The table below lists the volume per atom and density of states near the Fermi level of 10 crystals of space group Fm-3m, all calculated with WC in SIESTA.

\begin{tabular}{lrr}
\hline
crystal & volume per atom (Å³) & DOS within 0.2 eV of the Fermi level (states/eV per atom) \\
\hline
AlNi3 & 11.1 & 0.74 \\
NiCu7 & 11.1 & 0.32 \\
AlCu3 & 12.0 & 0.26 \\
Ba2LiRuO6 & 12.9 & 0.54 \\
Ba2TiNbO6 & 13.1 & 0.21 \\
Si3Sn & 18.0 & 0.53 \\
Li3Pb & 18.6 & 0.33 \\
Ag3Sn & 18.6 & 0.22 \\
Ge3Sn & 20.9 & 0.59 \\
Ca3In & 31.0 & 0.67 \\
\hline
\end{tabular}

If the crystals are sorted by volume per atom, their density of states near the Fermi level shows no clear pattern. Although the volume per atom is almost equal for Ba2LiRuO6 (12.9 Å³) and Ba2TiNbO6 (13.1 Å³), the density of states near the Fermi level differs markedly, 0.54 states/eV per atom against 0.21 states/eV per atom.